**Calculated volume per atom and density for crystals of space group Pm-3m**

I calculated the volume per atom and density for 17 crystals of space group Pm-3m with revTPSS, using VASP 6.6.1, and put the results in the table below. Mean atomic mass is just worked out from the formula, so it isn't a computed result like the other columns.

```
crystal      volume per atom (Å³)  mean atomic mass (u)  density (g/cm³)
LuB6                          9.2                    34             6.16
Yb4S3O                       20.2                   101             8.25
Sn4SeS3                      24.9                    81             5.41
Fe3PdN                       11.2                    58             8.58
Sc3PbB                       20.2                    71             5.80
Ba3BiN                       34.6                   127             6.10
Sr3PbO                       27.7                    97             5.83
Pb4Te3S                      32.4                   155             7.97
Cd4SeS3                      21.0                    78             6.18
LaB6                         10.1                    29             4.78
Li4Mg8GaAg3                  18.1                    38             3.54
MgNi3B                       11.1                    42             6.30
Pb4TeS3                      28.5                   132             7.66
Zr3HfN4                      11.9                    64             8.87
Sr3SbAs                      39.5                    92             3.86
Ba3PN                        31.8                    91             4.77
Ba3SnO                       32.3                   109             5.63
```

Comparing the density with the volume per atom across the table, there is no clear pattern. Density is the mean atomic mass divided by the volume per atom. With the mass in u and the volume in Å³, multiply by 1.6605 to get g/cm³. Ba3BiN and Cd4SeS3 are practically tied on density (6.10 g/cm³ vs. 6.18 g/cm³), while the volume per atom differs clearly (34.6 Å³ vs. 21.0 Å³).